For 7 crystals that contain iron, the degree of spin polarisation near the Fermi level and net spin moment per atom were calculated with WC. The program used was FLEUR. The table below shows the results. The structures used here are not relaxed with the same method. They were relaxed earlier with LDA. The mean atomic mass follows from the chemical formula alone, so it is not a calculated result.

| crystal | structure | degree of spin polarisation (%) | mean atomic mass (u) | net moment per atom (μB) |
|---|---|---|---|---|
| Fe3Co3Si2 | R3m | 18.38 | 50.06 | 1.27 |
| Fe7Ni | C2/m | 11.01 | 56.20 | 1.90 |
| Fe2Ni | I4/mmm | 15.33 | 56.79 | 1.71 |
| FeNi | R-3m | 25.19 | 57.27 | 1.44 |
| Fe7Pd | Im-3m | 3.98 | 62.17 | 2.11 |
| Fe7Pt | Im-3m | 7.99 | 73.25 | 2.19 |
| FeRh | Cmmm | 18.00 | 79.38 | 1.59 |

- FeNi has the highest degree of spin polarisation near the Fermi level, 25.19 %. Fe7Pd has the lowest, 3.98 %.
- In general, the degree of spin polarisation near the Fermi level is lower where the net spin moment per atom is larger, although there are exceptions.
- Compare FeNi and Fe3Co3Si2. FeNi has the larger net spin moment per atom, 1.44 μB against 1.27 μB. Its degree of spin polarisation near the Fermi level, however, is higher: 25.19 % against 18.38 %.